The table below lists the band gaps of 7 crystals that contain magnesium, calculated with HSE06@PBE in GPAW. The crystal structures used in these calculations had previously been relaxed with PBEsol. The mean atomic mass is determined by the formula of each crystal and is therefore independent of the calculations.

```
crystal,band gap (eV),mean atomic mass (u)
Mg2InTlI8 (Cmmm),0.600,115
Mg3CdHg4O8 (Pm),0.657,70
MgZnCd2Se4 (Amm2),1.973,79
Mg2CdO3 (P6_3mc),2.522,35
MgIn2S4 (spinel),2.702,55
MgZnCd2S4 (Cm),2.714,55
MgGeO3 (Pnma),4.596,29
```

In the majority of cases, the crystals of larger band gap are those of lower mean atomic mass. One departure from the trend concerns MgZnCd2S4 and Mg2CdO3. With 2.714 eV against 2.522 eV, MgZnCd2S4 has the larger band gap, but its mean atomic mass (55 u) is higher than that of Mg2CdO3 (35 u). Of all entries, MgGeO3 has the largest band gap and Mg2InTlI8 the smallest band gap, at 4.596 eV and 0.600 eV respectively.